### Values of band gaps in crystals that contain nitrogen

The table lists the band gaps of 7 crystals that contain nitrogen, calculated with PBEsol+D3 in PySCF 2.15.1. Before these calculations, the structures had been relaxed using PBE. The column for mean atomic mass reflects only the formula of each crystal, not any calculated property.

| crystal | mean atomic mass (u) | band gap (eV) |
|---|---|---|
| SiGe5N8 (R-3m) | 36 | 1.996 |
| Ge3N4 (Fd-3m) | 39 | 1.908 |
| GdN (rock salt) | 86 | 0.000 |
| Ga3InAs3N (Pmm2) | 70 | 0.000 |
| Si3Ge3N8 (R-3m) | 30 | 1.524 |
| Si3N4 (Fd-3m) | 20 | 3.173 |
| Si5GeN8 (R-3m) | 23 | 2.284 |

A mean band gap of 2.244 eV applies to the 4 crystals that contain silicon, while the rest average 0.636 eV. In most pairs of crystals, the one whose mean atomic mass is higher has the smaller band gap. SiGe5N8 has a higher mean atomic mass than Si3Ge3N8 (36 u against 30 u), yet its band gap is larger, at 1.996 eV against 1.524 eV.